What follows is a table of 9 crystals of space group Pm together with their band gaps. The values are not measured but calculated, using LDA as implemented in Quantum ESPRESSO 7.5. The geometries on which these values rest were obtained earlier by relaxation with PBE+D3(BJ). Unlike the other columns, the mean atomic mass requires no calculation of this kind, since it is fixed by the formula alone.

| crystal | mean atomic mass (u) | band gap (eV) |
|---|---|---|
| Sb4SeS3I4 | 97 | 1.30 |
| Al3B5N8 | 15 | 1.26 |
| Al4Te2SeS | 59 | 0.89 |
| W3MoTe3Se5 | 119 | 0.68 |
| Ga4Te2SeS | 81 | 0.34 |
| In4Te2SeS | 103 | 0.16 |
| Ta2Mo2Se3S5 | 79 | 0.00 |
| Ta2Pt2Se3S5 | 96 | 0.00 |
| ReWSe2S2 | 99 | 0.00 |

The series Al4Te2SeS 0.89 eV, Ga4Te2SeS 0.34 eV, In4Te2SeS 0.16 eV differs only in one element, taken from successively lower rows of the same group, and the band gap drops at every step. No clear connection between the mean atomic mass and the band gap can be made out in this table. Sb4SeS3I4 and Ta2Pt2Se3S5 have nearly the same mean atomic mass, 97 u and 96 u, but their band gaps differ clearly, at 1.30 eV and 0.00 eV.

The calculations leave open whether all of the crystals considered can be made, and a number of them exist only on paper.